### Computed outward shift of the neighbours, maximum shift of a host atom and maximum gap near the Fermi level of point defects in crystals that contain zinc

We calculated the outward shift of the neighbours, maximum shift of a host atom and maximum gap near the Fermi level of 12 point defects in crystals that contain zinc with r2SCAN in VASP, and the table collects the results.

| crystal | crystal structure | defect | mean outward shift of neighbours (Å) | max. shift of a host atom (Å) | max. gap near the Fermi level (eV) |
|---|---|---|---|---|---|
| Zn2Pb6Se5S3 | Pm | Se-on-S antisite (next to 3 Zn), cell of 32 atoms | 0.09 | 0.10 | 1.0 |
| Zn2Ni3O8 | P6_3mc | Ni-on-Zn antisite (6-fold site), cell of 26 atoms | -0.06 | 0.08 | 0.3 |
| Zn2SeS | P-4m2 | S-on-Se antisite, cell of 32 atoms | -0.09 | 0.09 | 2.2 |
| Mg5ZnO6 | P-6m2 | O vacancy (site 4 of 4), cell of 35 atoms | -0.08 | 0.21 | 2.8 |
| ZnO | rock salt | O vacancy, cell of 31 atoms | -0.07 | 0.07 | 1.7 |
| Zn5HgSe6 | Pm | Se vacancy (site 3 of 6), cell of 23 atoms | -0.17 | 0.96 | 1.1 |
| ZnCd2HgTe4 | P3m1 | Hg-on-Cd antisite (site 2 of 2), cell of 32 atoms | 0.01 | 0.02 | 0.5 |
| MgZnCd3Te5 | R3m | Zn-on-Cd antisite (site 1 of 3), cell of 30 atoms | -0.15 | 0.18 | 1.4 |
| Cu2ZnSnS4 | I-4 | Sn vacancy, cell of 31 atoms | -0.06 | 0.17 | 0.6 |
| Zn2Hg2SeS3 | P3m1 | S vacancy (next to 1 Hg and 3 Zn), cell of 31 atoms | -0.15 | 1.69 | 0.5 |
| ZnGaPS | R3m | P-on-S antisite, cell of 28 atoms | -0.06 | 0.09 | 2.2 |
| MgZn2TeSe2 | Cmc2_1 | Te vacancy, cell of 23 atoms | -0.09 | 1.17 | 1.7 |

Crystals with a larger outward shift of the neighbours mostly have a smaller maximum shift of a host atom. For the Se-on-S antisite in Zn2Pb6Se5S3 and the O vacancy in ZnO, the outward shift of the neighbours is 0.09 Å and -0.07 Å, and the maximum shift of a host atom is 0.10 Å and 0.07 Å. Here the crystal with the larger outward shift of the neighbours has the larger maximum shift of a host atom, against the tendency.